For 12 crystals that contain phosphorus, VASP 6.6.1 calculations at the PBE+D3(BJ) level give the mean nearest-neighbour distance, density and formation energy shown below.

| crystal | structure | mean nearest-neighbour distance (Å) | density (g/cm³) | formation energy (eV/atom) |
|---|---|---|---|---|
| P2TeO8 | Pnnm | 1.5818 | 3.90 | -1.55 |
| Al2GaB3P3N3 | P-62m | 1.8263 | 2.81 | -0.33 |
| ScB7P8 | P-6m2 | 1.9026 | 2.42 | 0.27 |
| ScB5P6 | P-62m | 1.9262 | 2.55 | 0.20 |
| AlSbPN | P3m1 | 2.2104 | 4.31 | -0.17 |
| Zn2GeP2Cl2 | C2 | 2.3153 | 3.59 | -0.29 |
| AsP3 | R-3m | 2.3167 | 4.10 | 0.01 |
| Zn2PF | P-6m2 | 2.3371 | 4.48 | -0.83 |
| BiP2 | P2_1/m | 2.3701 | 6.99 | 0.14 |
| MgCuPI | R3m | 2.5411 | 4.63 | -0.43 |
| In2W2SiP | Amm2 | 2.5735 | 9.84 | 0.05 |
| CaPbPI | Pmm2 | 2.8007 | 4.23 | -0.67 |

Of all entries, CaPbPI has the largest mean nearest-neighbour distance (2.8007 Å) and P2TeO8 the smallest (1.5818 Å). As density rises, mean nearest-neighbour distance mostly rises too. Against this tendency, the density of P2TeO8 exceeds that of ScB5P6 (3.90 g/cm³ against 2.55 g/cm³), while its mean nearest-neighbour distance is smaller: 1.5818 Å against 1.9262 Å. Another exception: BiP2 has a higher density than CaPbPI (6.99 g/cm³ against 4.23 g/cm³) and still a smaller mean nearest-neighbour distance (2.3701 Å against 2.8007 Å).